The table lists density, minimum direct gap and mean nearest-neighbour distance for 18 crystals of two elements. All values were calculated with PBE+D3(BJ) in ABINIT.

| crystal | structure | density (g/cm³) | minimum direct gap (eV) | mean nearest-neighbour distance (Å) |
|---|---|---|---|---|
| BeCl2 | CdI2 type | 2.5 | 6.3 | 2.25 |
| SiO2 | P6_222 | 2.4 | 5.8 | 1.61 |
| MgCl2 | CdI2 type | 2.4 | 5.6 | 2.50 |
| CsCl | CsCl type | 3.9 | 5.3 | 3.59 |
| RbF | zinc blende | 2.8 | 5.0 | 2.71 |
| CsBr | CsCl type | 4.4 | 4.5 | 3.73 |
| MgBr2 | CdI2 type | 3.9 | 4.4 | 2.67 |
| BP | zinc blende | 3.0 | 3.4 | 1.95 |
| BiCl3 | C2/m | 4.1 | 3.2 | 2.74 |
| CdI2 | CdI2 type | 5.7 | 2.6 | 3.00 |
| ZnS | zinc blende | 4.2 | 2.2 | 2.33 |
| SiO2 | fluorite | 4.2 | 2.0 | 1.97 |
| SiSe2 | Ibam | 3.8 | 1.7 | 2.29 |
| SnO2 | P6_3mc | 6.3 | 1.7 | 2.11 |
| CsAu | CsCl type | 7.2 | 1.5 | 3.67 |
| SnS2 | P6_3mc | 4.5 | 1.4 | 2.58 |
| ZnTe | P6_422 | 6.3 | 0.5 | 2.67 |
| Bi2Te3 | R-3m | 7.9 | 0.2 | 3.10 |

Crystals with a higher density mostly have a smaller minimum direct gap. The tendency does not always hold. For CsBr, the density is higher than for SiSe2 (4.4 g/cm³ against 3.8 g/cm³), and still its minimum direct gap is larger (4.5 eV against 1.7 eV).